### Films that contain sulfur: calculated ionisation energy and band gap

The following table gives calculated values for the ionisation energy and band gap of 13 films that contain sulfur. The calculations were carried out in GPAW with PBE+D3(BJ). It should be mentioned that the crystal structures were taken from an earlier relaxation with PBE.

```
crystal	crystal structure	film	ionisation energy (eV)	band gap (eV)
ZnS(11-20)	wurtzite	3.8 Å	6.33	3.33
Be3Se2S(11-20)	–	11 Å, S at the surface	6.03	3.13
Si2SO3(0001)	–	7 Å, S at the surface	6.82	2.94
Mg2SeS(11-20)	P3m1	10.3 Å	6.30	2.87
SiS2(110)	I-42d	10.0 Å	6.75	2.45
MgZn2SeS2(100)	I-4m2	8.0 Å	6.04	2.31
ZnBeTeS(11-20)	R3m	7.8 Å	5.30	2.27
Cd3TeSeS(11-20)	P3m1	4.4 Å	5.68	2.18
BaS(110)	rock salt	13.7 Å	3.85	1.86
CdS(110)	zinc blende	10.5 Å	5.97	1.53
In4CdAs4S(11-20)	R3m	4.3 Å	5.19	1.53
Cd3SeS2(11-20)	P3m1	8.5 Å	5.91	1.53
NaBiS2(010)	Fdd2	8.8 Å	5.00	1.22
```

Broadly speaking, the band gap increases with the ionisation energy in this set, so that a higher ionisation energy generally means a larger band gap. Not every crystal fits this picture. For SiS2(110) the ionisation energy is 6.75 eV, which is higher than the 6.03 eV of Be3Se2S(11-20), but for Be3Se2S(11-20) the band gap is 3.13 eV, and that of SiS2(110), 2.45 eV, is smaller.

The crystals Be3Se2S(11-20) and CdS(110) agree closely in ionisation energy (6.03 eV against 5.97 eV) but differ markedly in band gap (3.13 eV against 1.53 eV). Of the crystals in the table, 4 contain cadmium. Their mean band gap is 1.69 eV, whereas the remaining crystals have a mean of 2.49 eV. Of the crystals in the table, ZnS(11-20) has the largest band gap, 3.33 eV, and NaBiS2(010) has the smallest, 1.22 eV.